For each of 14 films that contain sulfur, the table shows the ionisation energy, electron affinity and minimum direct gap. These figures were computed with PBE, using CP2K 2026.2. The structures were relaxed with a different method, PBEsol, before these calculations.

```
crystal           crystal structure    film  ionisation energy (eV)  electron affinity (eV)  minimum direct gap (eV)
ScBS3(100)                    I-4m2   6.8 Å                    6.09                    5.87                     0.22
MgPbSeS(11-20)                  R3m   6.0 Å                    4.42                    3.56                     0.85
NaBiS2(010)                    Fdd2  11.6 Å                    4.99                    4.12                     0.89
Pb4TeSe2S(110)                 P4mm   6.1 Å                    4.33                    3.28                     1.05
Pb5Se3S2(100)                I4/mmm   8.5 Å                    4.52                    3.47                     1.16
GaBSO2(010)                    Ima2  13.5 Å                    6.22                    5.05                     1.20
ZrS2(001)                    P2_1/c   6.2 Å                    6.53                    5.29                     1.23
Ag2S(100)                      Cmcm   9.3 Å                    5.65                    4.22                     1.62
Pb4SeS3(11-20)                 R-3m   4.2 Å                    4.80                    3.12                     1.75
Zn3CdHgS5(11-20)                R3m   5.9 Å                    6.01                    4.01                     2.04
KInS2(110)                    I-42d   7.6 Å                    5.01                    2.87                     2.14
Zn4CdSeS4(11-20)                R3m   7.8 Å                    5.95                    3.79                     2.16
Zn2SeS(11-20)                  P3m1   5.8 Å                    6.03                    3.44                     2.59
KHS(010)                     P2_1/m  12.2 Å                    4.86                    1.73                     3.13
```

Among these crystals, ScBS3(100) has the largest electron affinity (5.87 eV) and KHS(010) the smallest electron affinity (1.73 eV). As a rule here, the electron affinity is larger in crystals whose ionisation energy is higher. Compare KInS2(110) with MgPbSeS(11-20). With 5.01 eV against 4.42 eV, KInS2(110) has the higher ionisation energy. Its electron affinity, however, is smaller, at 2.87 eV against 3.56 eV. The ionisation energy of ScBS3(100) is 6.09 eV, close to the 6.01 eV of Zn3CdHgS5(11-20). The electron affinity, however, is 5.87 eV for ScBS3(100) and 4.01 eV for Zn3CdHgS5(11-20).